For 20 crystals that contain iron, the density, volume per atom and net spin moment per atom were calculated with PBEsol using VASP, and the results are collected in the following table. The mean atomic mass needs no calculation, since it is determined by the formula of each crystal.

```json
[
  {"crystal": "Fe3Co2O5 (R-3m)", "mean atomic mass (u)": 36.54, "density (g/cm³)": 6.486, "volume per atom (Å³)": 9.4, "net moment per atom (μB)": 1.768},
  {"crystal": "BeFeCo2 (P4/mmm)", "mean atomic mass (u)": 45.68, "density (g/cm³)": 7.771, "volume per atom (Å³)": 9.8, "net moment per atom (μB)": 1.077},
  {"crystal": "FePdB (Ima2)", "mean atomic mass (u)": 57.69, "density (g/cm³)": 9.304, "volume per atom (Å³)": 10.3, "net moment per atom (μB)": 0.790},
  {"crystal": "FeCoNi2 (I-4m2)", "mean atomic mass (u)": 58.04, "density (g/cm³)": 9.119, "volume per atom (Å³)": 10.6, "net moment per atom (μB)": 1.346},
  {"crystal": "MnFeCo2P2 (Pmn2_1)", "mean atomic mass (u)": 48.43, "density (g/cm³)": 7.547, "volume per atom (Å³)": 10.7, "net moment per atom (μB)": 0.817},
  {"crystal": "MnFe2 (Cmme)", "mean atomic mass (u)": 55.54, "density (g/cm³)": 8.587, "volume per atom (Å³)": 10.7, "net moment per atom (μB)": 1.678},
  {"crystal": "FeCoCu (P3m1)", "mean atomic mass (u)": 59.44, "density (g/cm³)": 9.127, "volume per atom (Å³)": 10.8, "net moment per atom (μB)": 1.179},
  {"crystal": "Fe3CoNi7Pd (Pmm2)", "mean atomic mass (u)": 61.98, "density (g/cm³)": 9.359, "volume per atom (Å³)": 11.0, "net moment per atom (μB)": 1.250},
  {"crystal": "FeCo6Pd (Pmm2)", "mean atomic mass (u)": 64.48, "density (g/cm³)": 9.655, "volume per atom (Å³)": 11.1, "net moment per atom (μB)": 1.579},
  {"crystal": "Fe3Co2Cu7 (P-4m2)", "mean atomic mass (u)": 60.85, "density (g/cm³)": 8.990, "volume per atom (Å³)": 11.2, "net moment per atom (μB)": 0.947},
  {"crystal": "LaFe2BiO6 (R3)", "mean atomic mass (u)": 55.56, "density (g/cm³)": 8.156, "volume per atom (Å³)": 11.3, "net moment per atom (μB)": 0.600},
  {"crystal": "FeCo4Pd (Cm)", "mean atomic mass (u)": 66.33, "density (g/cm³)": 9.732, "volume per atom (Å³)": 11.3, "net moment per atom (μB)": 1.581},
  {"crystal": "MnFe5Co2Pt2 (P4/mmm)", "mean atomic mass (u)": 84.22, "density (g/cm³)": 11.833, "volume per atom (Å³)": 11.8, "net moment per atom (μB)": 1.702},
  {"crystal": "Fe3Mo (Fm-3m)", "mean atomic mass (u)": 65.87, "density (g/cm³)": 9.209, "volume per atom (Å³)": 11.9, "net moment per atom (μB)": 1.387},
  {"crystal": "Fe6SiPb (R-3m)", "mean atomic mass (u)": 71.29, "density (g/cm³)": 9.750, "volume per atom (Å³)": 12.1, "net moment per atom (μB)": 1.376},
  {"crystal": "TaFePb2O6 (P4/mmm)", "mean atomic mass (u)": 74.72, "density (g/cm³)": 9.895, "volume per atom (Å³)": 12.5, "net moment per atom (μB)": 0.373},
  {"crystal": "Al2FeMo3 (P4mm)", "mean atomic mass (u)": 66.28, "density (g/cm³)": 7.758, "volume per atom (Å³)": 14.2, "net moment per atom (μB)": 0.105},
  {"crystal": "MnFePd9Pt (P3m1)", "mean atomic mass (u)": 105.30, "density (g/cm³)": 12.195, "volume per atom (Å³)": 14.3, "net moment per atom (μB)": 0.819},
  {"crystal": "ZnFe2S4 (spinel)", "mean atomic mass (u)": 43.62, "density (g/cm³)": 4.692, "volume per atom (Å³)": 15.4, "net moment per atom (μB)": 0.286},
  {"crystal": "SmIn2FeNi (I-4m2)", "mean atomic mass (u)": 98.91, "density (g/cm³)": 8.070, "volume per atom (Å³)": 20.4, "net moment per atom (μB)": 1.622}
]
```

Of all the entries, Fe3Co2O5 shows the smallest volume per atom and SmIn2FeNi the largest, with values of 9.4 Å³ and 20.4 Å³ respectively. A larger volume per atom usually goes together with a higher mean atomic mass in this table. The comparison of ZnFe2S4 with FeCo6Pd runs against this pattern. Although ZnFe2S4 has a larger volume per atom (15.4 Å³ versus 11.1 Å³), its mean atomic mass of 43.62 u is lower than that of FeCo6Pd (64.48 u). If the table is divided into the 10 crystals that contain cobalt and the others, the mean volume per atom of the two groups is 10.8 Å³ and 13.3 Å³ respectively. Little separates Al2FeMo3 and MnFePd9Pt in volume per atom (14.2 Å³ and 14.3 Å³), but their mean atomic mass clearly differs, at 66.28 u and 105.30 u respectively.